## Point defects in crystals that contain platinum: calculated defect formation energy and density of states near the Fermi level

The table below lists the defect formation energy and density of states near the Fermi level of 8 point defects in crystals that contain platinum, calculated with PBEsol in Quantum ESPRESSO 7.5.

```
crystal,crystal structure,defect,defect formation energy (eV),DOS within 0.4 eV of the Fermi level (states/eV per atom)
PtIrSi2,Cm,"Ir vacancy (site 3 of 3), cell of 31 atoms",2.65,0.192
PtSi,Pnma,"Pt interstitial, cell of 33 atoms",3.39,0.243
Pt4SiGe3,Pm,"Pt vacancy (site 3 of 4), cell of 31 atoms",1.56,0.282
AlPt,CsCl type,"Al vacancy, cell of 31 atoms",-0.47,0.353
Al8Cd2NiPt,P2/m,"Al vacancy (next to 3 Cd and 1 Pt), cell of 23 atoms",0.40,0.370
Pt3Pb,Cu3Au type,"O interstitial, cell of 33 atoms",1.35,0.441
Ni3Pt3Sb2,P-4m2,"Sb vacancy (next to 8 Ni and 4 Pt), cell of 31 atoms",1.28,0.764
Nb2PtRu,P4/mmm,"Ru-on-Nb antisite, cell of 32 atoms",0.05,0.771
```

The defect formation energy is highest for the Pt interstitial in PtSi (3.39 eV) and lowest for the Al vacancy in AlPt (-0.47 eV). As a rule, though not without exceptions, crystals whose defect formation energy is higher have a lower density of states near the Fermi level. An exception is the Sb vacancy in Ni3Pt3Sb2: its defect formation energy (1.28 eV) is higher than that of the Al vacancy in AlPt (-0.47 eV), yet its density of states near the Fermi level (0.764 states/eV per atom) is higher than that of the Al vacancy in AlPt (0.353 states/eV per atom). The 3 crystals that contain silicon have a mean defect formation energy of 2.53 eV, compared with 0.52 eV for the remainder.

Each defect is taken to be neutral, and the energies refer to atoms added or removed by exchange with the pure elements.